### Minimum direct gap and ionisation energy for a set of films with (110) faces

What follows is a table of 18 films with (110) faces with their minimum direct gap and ionisation energy, each value calculated with r2SCAN in GPAW 26.7.0. For the structures, I took the ones previously relaxed with PBE.

\begin{tabular}{lrrrr}
\hline
crystal & crystal structure & film & minimum direct gap (eV) & ionisation energy (eV) \\
\hline
BN(110) & zinc blende & 16.6 Å & 3.65 & 6.95 \\
NaCl(110) & rock salt & 4.0 Å & 5.31 & 6.89 \\
SiSe2(110) & I-42d & 12.1 Å & 2.28 & 6.47 \\
TiSnSe4(110) & Imma & 5.3 Å & 0.82 & 5.88 \\
BP(110) & – & 10 Å, P at the surface & 1.80 & 5.79 \\
AlAs(110) & zinc blende & 18.2 Å & 1.86 & 5.62 \\
GaP(110) & zinc blende & 15.6 Å & 2.09 & 5.59 \\
InP(110) & zinc blende & 12.6 Å & 1.33 & 5.43 \\
GaCuSe2(110) & I-42d & 8.0 Å & 1.24 & 5.32 \\
SiGeSn2(110) & C2/m & 6.1 Å, H-capped & 2.00 & 5.30 \\
SiC(110) & zinc blende & 20.1 Å, H-capped & 1.99 & 5.26 \\
AlCuTe2(110) & I-42d & 10.8 Å & 1.50 & 5.23 \\
GaAs(110) & zinc blende & 18.3 Å & 1.02 & 5.18 \\
GaCuTe2(110) & I-42d & 4.3 Å & 1.56 & 5.16 \\
CsI(110) & CsCl type & 9.9 Å & 3.98 & 5.15 \\
InCuTe2(110) & I-42d & 8.9 Å & 0.93 & 4.90 \\
SiGe(110) & zinc blende & 6.0 Å, H-capped & 1.79 & 4.88 \\
LiAgSi4N6(110) & – & 9 Å, Ag at the surface & 3.13 & 4.75 \\
\hline
\end{tabular}

The ionisation energy ranges from 4.75 eV for LiAgSi4N6(110) up to 6.95 eV for BN(110). As far as this table goes, the ionisation energy shows no clear dependence on the minimum direct gap.